### Ionisation energy, electron affinity and band gap in a set of films that contain silicon

Using HSEsol in VASP, the ionisation energy, electron affinity and band gap were calculated for 11 films that contain silicon, and these values make up the table below. All calculations were done on structures that had previously been relaxed with PBE.

```
crystal	crystal structure	film	ionisation energy (eV)	electron affinity (eV)	band gap (eV)
SiC(10-10)	wurtzite	10.7 Å, H-capped	5.593	1.9	3.7
Sr2Si(010)	Pnma	10.3 Å	2.755	2.3	0.4
Si2Ge(11-20)	P3m1	5.9 Å, H-capped	5.260	3.1	2.1
Si5Ge(11-20)	P3m1	5.9 Å, H-capped	5.271	3.2	2.1
SiGe(110)	zinc blende	7.9 Å, H-capped	5.049	3.2	1.8
Si2Ge3Sn(100)	I-4m2	6.1 Å, H-capped	4.948	3.3	1.7
Si3N4(0001)	P6_3/m	5.9 Å	7.048	3.5	3.5
TiSiO4(100)	Pmn2_1	8.5 Å	7.449	3.7	3.7
Si5S2O8(001)	–	9 Å, S at the surface	7.926	3.9	4.1
SiO2(0001)	P3_121	5.5 Å	9.587	4.4	5.1
SiGeO4(100)	Cmmm	15.3 Å	9.345	5.0	4.3
```

The two ends of the range of band gap are SiO2(0001), with the largest band gap of 5.1 eV, and Sr2Si(010), with the smallest band gap of 0.4 eV. Crystals with a higher ionisation energy tend to have a larger band gap as well, although this is a general tendency and not a strict rule. An example that breaks the trend is Si3N4(0001), whose ionisation energy of 7.048 eV is higher than the 5.593 eV of SiC(10-10), but whose band gap of 3.5 eV is smaller than the 3.7 eV of SiC(10-10). Taking only the 4 crystals that contain oxygen, the mean band gap is 4.3 eV, while for the remaining crystals it is 2.2 eV.